For 13 crystals of space group P4/mmm, Fermi velocity and density of states near the Fermi level were calculated with PBE using VASP. The results are tabulated below.

| crystal | mean Fermi velocity (×10⁵ m/s) | DOS within 0.2 eV of the Fermi level (states/eV per atom) |
|---|---|---|
| Li2MgBi | 8.3 | 0.252 |
| ZrTaC2 | 7.4 | 0.288 |
| HfGeN2 | 7.0 | 0.355 |
| InAg2Sn | 11.0 | 0.371 |
| IrW | 7.8 | 0.440 |
| ZnCdTe2 | 4.9 | 0.503 |
| CuRe | 5.4 | 0.613 |
| Al2CoMo | 3.8 | 0.635 |
| Ga2Fe | 3.0 | 0.738 |
| TiAl2Rh | 3.6 | 0.756 |
| CoCu3 | 3.0 | 0.881 |
| La2ZnAg | 3.0 | 1.069 |
| AgRu3 | 3.5 | 1.332 |

The Fermi velocity and the density of states near the Fermi level largely run against each other: a higher Fermi velocity usually comes with a lower density of states near the Fermi level. One exception is InAg2Sn compared with ZrTaC2: its Fermi velocity is higher (11.0 ×10⁵ m/s against 7.4 ×10⁵ m/s), but its density of states near the Fermi level is higher (0.371 states/eV per atom against 0.288 states/eV per atom). The mean density of states near the Fermi level is 0.924 states/eV per atom for the 3 crystals that contain silver and 0.546 states/eV per atom for the remainder. The highest density of states near the Fermi level is found for AgRu3 and the lowest density of states near the Fermi level for Li2MgBi, at 1.332 states/eV per atom and 0.252 states/eV per atom.